Calculated electron affinity, band gap and ionisation energy of films that contain aluminium

The table lists the electron affinity, band gap and ionisation energy of 7 films that contain aluminium, calculated with LDA in PySCF 2.15.1. These calculations start from structures relaxed with PBEsol.

| crystal | crystal structure | film | electron affinity (eV) | band gap (eV) | ionisation energy (eV) |
|---|---|---|---|---|---|
| AlBSbAs(11-20) | P3m1 | 5.6 Å | 4.12 | 0.17 | 4.3 |
| AlIn2SbAs2(010) | Imm2 | 4.3 Å | 4.03 | 0.94 | 5.0 |
| AlSb(10-10) | wurtzite | 11.3 Å | 4.04 | 1.01 | 5.1 |
| Al2InAs2P(100) | I-4m2 | 8.1 Å | 4.32 | 0.96 | 5.3 |
| Al5As4P(100) | Imm2 | 6.0 Å | 5.38 | 0.22 | 5.6 |
| AlIn4P5(11-20) | R3m | 4.1 Å | 3.92 | 1.80 | 5.7 |
| Al2InAsP2(11-20) | P3m1 | 4.0 Å | 4.09 | 1.96 | 6.1 |

With 1.96 eV, Al2InAsP2(11-20) shows the largest band gap. AlBSbAs(11-20) shows the smallest, with 0.17 eV. Crystals with a higher ionisation energy tend to have a larger band gap as well. Compared with AlSb(10-10), Al5As4P(100) has a higher ionisation energy, 5.6 eV against 5.1 eV, and nevertheless a smaller band gap, 0.22 eV against 1.01 eV.